**Calculated distance to the site's neighbours, density of states near the Fermi level and change in volume per atom for point defects in crystals that contain niobium**

We start from 12 point defects in crystals that contain niobium. For each of them the table gives the distance to the site's neighbours, density of states near the Fermi level and change in volume per atom, calculated at the r2SCAN level with the unnamed code.

```
crystal      crystal structure                                                               defect  mean distance to neighbours (Å)  DOS within 0.4 eV of the Fermi level (states/eV per atom)  change in volume (%)
NbMoN2                    Pmm2                                                              6.25% C                           2.2067                                                      0.354                 0.205
NbPt2Si3                Pmc2_1                                           Hf-doped, cell of 24 atoms                           2.7811                                                      0.312                 1.193
Nb2N                     P-31m                                           Bi-doped, cell of 27 atoms                           2.4772                                                      0.438                 2.362
NbAu2                   P6/mmm                                                             5.56% Pt                           2.8468                                                      0.321                -0.492
ScTaNb2Re2                Imm2                                                               25% Zr                           2.7386                                                      0.532                 1.761
NbMo2CN2                  P3m1                                            F-doped, cell of 24 atoms                           2.3162                                                      0.406                 1.475
NbS                    WC type                                                             5.56% Se                           2.5940                                                      0.581                 0.766
NbB2                    P6/mmm                                           Mo-doped, cell of 24 atoms                           2.4307                                                      0.316                -0.742
Nb2Si3C5                  P3m1                                                             16.7% Sb                           2.4134                                                      0.267                11.326
NbCrN                   P4/nmm                                           Mo-doped, cell of 24 atoms                           2.1380                                                      0.354                 1.544
Hf2Ta3Nb3C8                 Cm                                                              6.25% O                           2.3547                                                      0.273                -0.010
NbRu3                   P4/mmm  Co-doped, −1.6% biaxial strain in the (001) plane, cell of 32 atoms                           2.6847                                                      1.029                -0.439
```

Of the crystals in the table, Nb2Si3C5 with 16.7% Sb has the largest change in volume per atom, 11.326 %, and Mo-doped NbB2 has the smallest, -0.742 %. In this table the distance to the site's neighbours and the change in volume per atom show no clear relation to each other. If we take only the 3 crystals that contain carbon, we find a mean change in volume per atom of 4.264 %, compared with 0.684 % for all others. Although Mo-doped NbB2 and Nb2Si3C5 with 16.7% Sb agree closely in distance to the site's neighbours (2.4307 Å and 2.4134 Å), the change in volume per atom of Mo-doped NbB2 is -0.742 % and that of Nb2Si3C5 with 16.7% Sb is 11.326 %.